## Computed maximum shift of a host atom, outward shift of the neighbours and defect formation energy of selected point defects in crystals that contain silicon

Using MACE at the MACE-MPA-0 level, we calculated the maximum shift of a host atom, outward shift of the neighbours and defect formation energy of 10 point defects in crystals that contain silicon. The values are listed below.

| crystal | crystal structure | defect | max. shift of a host atom (Å) | mean outward shift of neighbours (Å) | defect formation energy (eV) |
|---|---|---|---|---|---|
| SiGeSn2O8 | Pmmm | O vacancy (next to 1 Si), cell of 23 atoms | 0.36 | 0.34 | 3.88 |
| NiMoSi | half-Heusler | Mo-on-Si antisite, cell of 24 atoms | 0.13 | 0.13 | 1.96 |
| SnSiO4 | Cmmm | Sn vacancy, +1% biaxial strain in the (001) plane, cell of 23 atoms | 0.39 | 0.11 | 8.32 |
| Ni3PtSi4 | Pm | Si-on-Ni antisite (site 3 of 3), cell of 32 atoms | 0.16 | 0.05 | 2.36 |
| Pt2Si3 | P6_3/mmc | Si vacancy (4-fold site), cell of 29 atoms | 0.13 | 0.00 | 0.62 |
| SiGe | Cm | Si-on-Ge antisite (site 4 of 6), cell of 36 atoms | 0.03 | -0.03 | -0.01 |
| SiGeSn2C4 | P-4m2 | Si-on-Ge antisite, cell of 32 atoms | 0.07 | -0.07 | -1.22 |
| ThCoSi3 | I4mm | Co vacancy, cell of 24 atoms | 0.13 | -0.11 | 2.82 |
| Si2GeSn | P-4m2 | Ge-on-Sn antisite, cell of 32 atoms | 0.14 | -0.14 | -0.23 |
| ZrTiPt2Si4 | Pm | Zr vacancy, cell of 31 atoms | 0.52 | -0.15 | 2.53 |

If the crystals are compared in pairs, the one with the higher defect formation energy usually also has the larger maximum shift of a host atom. Compare the O vacancy in SiGeSn2O8 with the Zr vacancy in ZrTiPt2Si4: the O vacancy in SiGeSn2O8 has the higher defect formation energy (3.88 eV against 2.53 eV) but the smaller maximum shift of a host atom (0.36 Å against 0.52 Å). The maximum shift of a host atom ranges from 0.03 Å for the Si-on-Ge antisite in SiGe to 0.52 Å for the Zr vacancy in ZrTiPt2Si4.